Computed mean nearest-neighbour distance, formation energy and density for a set of crystals of space group P4/mmm that contain oxygen

For 16 crystals of space group P4/mmm that contain oxygen we collect here the mean nearest-neighbour distance, formation energy and density, obtained from calculations with MACE-MPA-0 in MACE. Only the mean atomic mass is not a calculated quantity here. It is determined by the chemical formula.

```
crystal     mean nearest-neighbour distance (Å)  mean atomic mass (u)  formation energy (eV/atom)  density (g/cm³)
Mg2TiSnO6                                  2.07                  31.1                     -2.1351            4.232
SrCaGe2O6                                  2.07                  36.9                     -2.3377            5.489
SrTiGa2O6                                  2.05                  37.1                     -2.0221            5.492
SrEuTi2O6                                  2.13                  43.1                     -3.2947            5.838
La2ScTiO6                                  2.15                  46.7                     -3.4274            6.021
Zr3HfO8                                    2.22                  48.3                     -3.5037            7.105
Sr2HfTiO6                                  2.15                  49.8                     -3.3948            6.224
Ba2ScNbO6                                  2.20                  50.9                     -3.1677            5.796
KZr2BiO6                                   2.25                  52.7                     -2.6183            5.982
ZrCd2SnO6                                  2.17                  53.1                     -1.7606            6.417
BaSrZrSnO6                                 2.25                  53.1                     -2.8506            5.995
Ba2NbRuO6                                  2.19                  56.5                     -2.4544            6.675
TiNbPb2O6                                  2.16                  65.1                     -2.2648            8.136
BaTaNO2                                    2.25                  72.9                     -2.4223            8.479
HfPbSO2                                    2.35                  89.9                     -2.1237            8.315
LuBi2BrO4                                  2.41                  92.1                     -2.1836            8.823
```

No clear connection between the mean atomic mass and the formation energy emerges from these data. With a mean atomic mass of 52.7 u for KZr2BiO6 and 53.1 u for ZrCd2SnO6, the two crystals are close in this respect, but their formation energy values of -2.6183 eV/atom and -1.7606 eV/atom are clearly apart.